The table lists the band gaps of 16 crystals that contain oxygen, calculated with HSE06 in Quantum ESPRESSO. The structures were relaxed beforehand with PBE, a different method. Mean atomic mass is fixed by the formula and is not a result of the calculations.

<table>
<tr><th>crystal</th><th>structure</th><th>mean atomic mass (u)</th><th>band gap (eV)</th></tr>
<tr><td>Ba2HfTiO6</td><td>P4mm</td><td>59.70</td><td>3.86</td></tr>
<tr><td>KTaSO2</td><td>P4/mmm</td><td>56.82</td><td>1.29</td></tr>
<tr><td>BaSrZr2O6</td><td>Pmn2_1</td><td>50.34</td><td>4.92</td></tr>
<tr><td>BaTiO3</td><td>R3m</td><td>46.64</td><td>4.10</td></tr>
<tr><td>LaScO3</td><td>P3m1</td><td>46.37</td><td>5.03</td></tr>
<tr><td>Y2O3</td><td>P-3m1</td><td>45.16</td><td>5.67</td></tr>
<tr><td>YScO3</td><td>P3m1</td><td>36.37</td><td>5.23</td></tr>
<tr><td>KNbO3</td><td>R3m</td><td>36.00</td><td>3.77</td></tr>
<tr><td>NaNbO3</td><td>R3m</td><td>32.78</td><td>3.75</td></tr>
<tr><td>YAlO3</td><td>R32</td><td>32.78</td><td>5.79</td></tr>
<tr><td>RbClO4</td><td>F-43m</td><td>30.82</td><td>6.92</td></tr>
<tr><td>ScAlO3</td><td>R32</td><td>23.99</td><td>6.25</td></tr>
<tr><td>KClO4</td><td>F-43m</td><td>23.09</td><td>6.87</td></tr>
<tr><td>AlPO4</td><td>P2_1</td><td>20.33</td><td>7.12</td></tr>
<tr><td>MgO</td><td>rock salt</td><td>20.15</td><td>6.23</td></tr>
<tr><td>BeO</td><td>wurtzite</td><td>12.51</td><td>9.35</td></tr>
</table>

A larger band gap tends to go with a lower mean atomic mass. One exception is LaScO3 compared with NaNbO3: a larger band gap (5.03 eV against 3.75 eV), but a higher mean atomic mass (46.37 u against 32.78 u). Of all entries, BeO has the largest band gap (9.35 eV) and KTaSO2 the smallest band gap (1.29 eV). Mean band gap: 3.98 eV for the 3 crystals that contain potassium, 5.71 eV for the others.